Calculations with UPET at the PET-OMat-S level yielded the maximum zone-centre phonon frequency without LO shift, Debye temperature, Poisson's ratio and Young's modulus reported below for 16 crystals of space group R3m that contain sulfur.

```
crystal	max. phonon at Γ, no LO shift (cm⁻¹)	elastic Debye temperature (K)	Poisson's ratio	Young's modulus (GPa)
NaBiSeS	217.8	225.0	0.253	56
Al4CdAs4S	439.1	345.6	0.269	88
GePbTeS	190.8	172.4	0.271	41
NaZrS2	328.1	349.3	0.279	77
Zn5SeS4	325.0	333.7	0.290	84
MgZn4S5	383.9	352.7	0.302	78
CdZnS2	309.3	274.5	0.321	63
Zn2Cd3SeS4	306.0	245.9	0.330	56
Zn2Hg6Te6SeS	243.2	147.9	0.332	37
Mg4ZnTe3S2	357.9	229.9	0.332	42
ZnHg3Se3S	250.8	171.1	0.336	45
Mg3Hg2Se3S2	343.8	203.9	0.346	43
Mg2Cd3SeS4	351.4	243.8	0.346	48
Cd4HgSe4S	254.7	178.4	0.348	41
CdCuS2	297.4	214.5	0.391	40
MgCu3HgS5	365.4	219.7	0.396	42
```

The maximum zone-centre phonon frequency without LO shift ranges from 190.8 cm⁻¹ for GePbTeS to 439.1 cm⁻¹ for Al4CdAs4S. Across the table, the Debye temperature generally follows the maximum zone-centre phonon frequency without LO shift: where the maximum zone-centre phonon frequency without LO shift is higher, the Debye temperature is usually higher too. This trend does not hold for every pair, however. Of MgCu3HgS5 and Zn5SeS4, MgCu3HgS5 has the higher maximum zone-centre phonon frequency without LO shift (365.4 cm⁻¹ against 325.0 cm⁻¹), yet its Debye temperature (219.7 K) is lower than that of Zn5SeS4 (333.7 K). A mean maximum zone-centre phonon frequency without LO shift of 360.5 cm⁻¹ is found for the 5 crystals that contain magnesium, against 287.5 cm⁻¹ for the remaining crystals.